The maximum atomic spin moment and mean nearest-neighbour distance given here for 9 films with (010) faces were obtained by calculation, with PBEsol as the method and the unnamed code as the code.

| crystal | crystal structure | film | max. spin moment of an atom (μB) | mean nearest-neighbour distance (Å) |
|---|---|---|---|---|
| ZrVSe4(010) | Pc | 6.3 Å | 0.934 | 2.40 |
| MnCoP(010) | Pnma | 3.4 Å | 2.810 | 2.25 |
| RbCuBr3(010) | Pbcn | 6.1 Å | 0.427 | 2.63 |
| Al6CoNiRu4(010) | Cmmm | 12.4 Å | 0.000 | 2.51 |
| Mn2Fe3(010) | Fmmm | 7.8 Å | 2.431 | 2.35 |
| Al5FeCu4(010) | C2/m | 6.0 Å | 1.944 | 2.45 |
| CoCu5Pt(010) | Cm | 5.2 Å | 1.791 | 2.40 |
| Fe6Co5Ni(010) | Cmmm | 5.9 Å | 2.844 | 2.38 |
| Ti2TaVSi4(010) | – | 10 Å, V at the surface | 1.378 | 2.45 |

As a broad tendency, the crystals with a larger maximum atomic spin moment are the ones with a smaller mean nearest-neighbour distance, though not in every case. One exception is Al5FeCu4(010) compared with ZrVSe4(010). Although the maximum atomic spin moment of Al5FeCu4(010) is larger, at 1.944 μB against 0.934 μB, its mean nearest-neighbour distance of 2.45 Å is larger than the 2.40 Å of ZrVSe4(010). Averaged over the 3 crystals that contain iron, the maximum atomic spin moment is 2.406 μB. For the rest of the table the mean is 1.223 μB.